### Calculated basal-plane thermal expansion coefficient at 300 K, Young's modulus, longitudinal speed of sound and minimum optical phonon frequency of crystals of two elements

Calculated values of the basal-plane thermal expansion coefficient at 300 K, Young's modulus, longitudinal speed of sound and minimum optical phonon frequency are presented for 12 crystals of two elements. The calculations were carried out with UPET at the PET-OMAD-S level.

\begin{tabular}{lrrrrr}
\hline
crystal & structure & basal-plane thermal expansion coefficient at 300 K (×10⁻⁶/K) & Young's modulus (GPa) & longitudinal speed of sound (km/s) & min. optical phonon at Γ (cm⁻¹) \\
\hline
NbIr & P4/mmm & 5.2 & 247.8 & 5.0 & 148.93 \\
TaGa3 & I4/mmm & 16.7 & 149.7 & 4.5 & 95.46 \\
CO2 & I-42d & 9.8 & 295.7 & 9.9 & 344.78 \\
NbW2 & I4/mmm & 5.5 & 242.2 & 4.8 & 148.43 \\
Li3Ga2 & R-3m & 28.6 & 72.5 & 4.7 & 135.52 \\
WC & WC type & 3.8 & 625.2 & 6.7 & 626.74 \\
MgPt & WC type & 12.1 & 74.0 & 3.7 & 171.66 \\
NiSb & NiAs type & 14.7 & 137.8 & 4.6 & 141.35 \\
ZnS & wurtzite & 8.6 & 91.0 & 5.4 & 71.17 \\
TiGa3 & I4/mmm & 11.4 & 167.7 & 5.3 & 113.08 \\
YAu2 & I4/mmm & 15.2 & 115.9 & 3.5 & 80.98 \\
GaN & wurtzite & 3.8 & 258.6 & 7.2 & 132.51 \\
\hline
\end{tabular}

On the whole, the data show an inverse tendency, with a lower Young's modulus mostly found alongside a larger basal-plane thermal expansion coefficient at 300 K. TaGa3 and MgPt run counter to this tendency. The basal-plane thermal expansion coefficient at 300 K of TaGa3 (16.7 ×10⁻⁶/K) exceeds that of MgPt (12.1 ×10⁻⁶/K), whereas the Young's modulus of TaGa3 (149.7 GPa) is higher than that of MgPt (74.0 GPa). Across the table, the Young's modulus spans from 72.5 GPa in Li3Ga2 up to 625.2 GPa in WC.